### Band gap, ionisation energy and electron affinity of films with (100) faces that contain phosphorus

Calculated values (PBEsol, VASP 6.6.1) of the band gap, ionisation energy and electron affinity for 11 films with (100) faces that contain phosphorus follow.

| crystal | crystal structure | film | band gap (eV) | ionisation energy (eV) | electron affinity (eV) |
|---|---|---|---|---|---|
| Ga5As3P2(100) | Imm2 | 5.9 Å | 0.195 | 5.15 | 4.954 |
| In3As2P(100) | Imm2 | 6.4 Å | 0.416 | 5.01 | 4.596 |
| Al2GaAs2P(100) | Imm2 | 9.9 Å | 0.707 | 5.29 | 4.579 |
| In2PBr(100) | Pmn2_1 | 4.1 Å | 0.808 | 5.23 | 4.423 |
| Al3Ga2As3P2(100) | Imm2 | 7.9 Å | 0.997 | 5.30 | 4.300 |
| AlGa2In3P6(100) | C2 | 12.0 Å | 1.193 | 5.38 | 4.184 |
| Ga2PN(100) | Pmn2_1 | 5.2 Å | 1.508 | 5.63 | 4.119 |
| In2PN(100) | Pmn2_1 | 3.8 Å | 1.539 | 5.47 | 3.932 |
| Ag3PS4(100) | Pmn2_1 | 15.1 Å | 1.573 | 5.55 | 3.977 |
| AlGa4As3P2(100) | I-4m2 | 3.9 Å | 1.605 | 5.41 | 3.803 |
| Al2InAsP2(100) | Imm2 | 4.0 Å | 1.930 | 5.69 | 3.759 |

Electron affinity ranges from 3.759 eV for Al2InAsP2(100) to 4.954 eV for Ga5As3P2(100). The tendency is clear but not strict: a larger band gap usually means a smaller electron affinity. Ag3PS4(100) and In2PN(100) do not fit. The band gap is larger for Ag3PS4(100) (1.573 eV against 1.539 eV), while the electron affinity of Ag3PS4(100) is larger (3.977 eV against 3.932 eV).